# Band gap and surface energy for films that contain tellurium

The table lists band gap and surface energy for 13 films that contain tellurium, calculated with PBEsol in GPAW.

| crystal | crystal structure | film | band gap (eV) | surface energy (J/m²) |
|---|---|---|---|---|
| MnTe(11-20) | NiAs type | 8.3 Å | 0.0 | 0.624 |
| BaTe(110) | rock salt | 19.7 Å | 1.2 | 0.559 |
| SnPb2Te2Se(10-10) | P-3m1 | 15.4 Å | 0.4 | 0.420 |
| MgTe(11-20) | wurtzite | 16.0 Å | 2.6 | 0.338 |
| Cd5HgTe3Se3(010) | Cm | 6.7 Å | 1.2 | 0.309 |
| Ag2Te(010) | P2_1/c | 6.6 Å | 0.5 | 0.306 |
| MgCdTe2(11-20) | P3m1 | 11.4 Å | 1.9 | 0.292 |
| LiAuTe4(010) | P2/c | 8.8 Å | 0.6 | 0.280 |
| Ge3SnTe2Se2(010) | Cm | 4.1 Å | 0.7 | 0.265 |
| Au2SnTe3(100) | Imm2 | 4.6 Å | 0.0 | 0.240 |
| AuGe2SbTe5(11-20) | P3m1 | 4.2 Å | 0.4 | 0.238 |
| TeO2(001) | P4_32_12 | 11.2 Å | 3.0 | 0.180 |
| AlInTe3(0001) | R-3 | 13.0 Å | 0.0 | 0.110 |

The surface energy does not follow the band gap in any clear way. Of all entries, MnTe(11-20) has the highest surface energy (0.624 J/m²) and AlInTe3(0001) the lowest (0.110 J/m²).